Below are the density, bulk modulus, Young's modulus and formation energy of 8 crystals that contain cadmium, obtained from SevenNet-l3i5 calculations in SevenNet.

```json
[
  {"crystal": "CdPtPb", "structure": "P-43m", "density (g/cm³)": 11.48, "bulk modulus (GPa)": 68, "Young's modulus (GPa)": 40.99, "formation energy (eV/atom)": -0.212},
  {"crystal": "MgZn2CdSn2O8", "structure": "C2/m", "density (g/cm³)": 5.97, "bulk modulus (GPa)": 135, "Young's modulus (GPa)": 115.57, "formation energy (eV/atom)": -1.548},
  {"crystal": "CdAuSn2", "structure": "P-6m2", "density (g/cm³)": 8.85, "bulk modulus (GPa)": 51, "Young's modulus (GPa)": 19.95, "formation energy (eV/atom)": -0.067},
  {"crystal": "CdSnSeS", "structure": "R3m", "density (g/cm³)": 5.84, "bulk modulus (GPa)": 52, "Young's modulus (GPa)": 49.21, "formation energy (eV/atom)": -0.445},
  {"crystal": "CdPbO3", "structure": "R32", "density (g/cm³)": 8.35, "bulk modulus (GPa)": 113, "Young's modulus (GPa)": 98.85, "formation energy (eV/atom)": -0.949},
  {"crystal": "Cd6TeSe2S3", "structure": "P3m1", "density (g/cm³)": 5.04, "bulk modulus (GPa)": 46, "Young's modulus (GPa)": 37.81, "formation energy (eV/atom)": -0.586},
  {"crystal": "GaCdSbSe", "structure": "R3m", "density (g/cm³)": 5.32, "bulk modulus (GPa)": 38, "Young's modulus (GPa)": 41.88, "formation energy (eV/atom)": -0.392},
  {"crystal": "Mg2ZnCdSe4", "structure": "C2/m", "density (g/cm³)": 5.28, "bulk modulus (GPa)": 65, "Young's modulus (GPa)": 46.33, "formation energy (eV/atom)": -0.803}
]
```

The lowest Young's modulus, 19.95 GPa, belongs to CdAuSn2, and the highest, 115.57 GPa, to MgZn2CdSn2O8. The formation energy broadly decreases as the Young's modulus increases across the table. One departure from this trend concerns GaCdSbSe and Cd6TeSe2S3. Although the Young's modulus of GaCdSbSe is higher (41.88 GPa versus 37.81 GPa), its formation energy is higher (-0.392 eV/atom versus -0.586 eV/atom).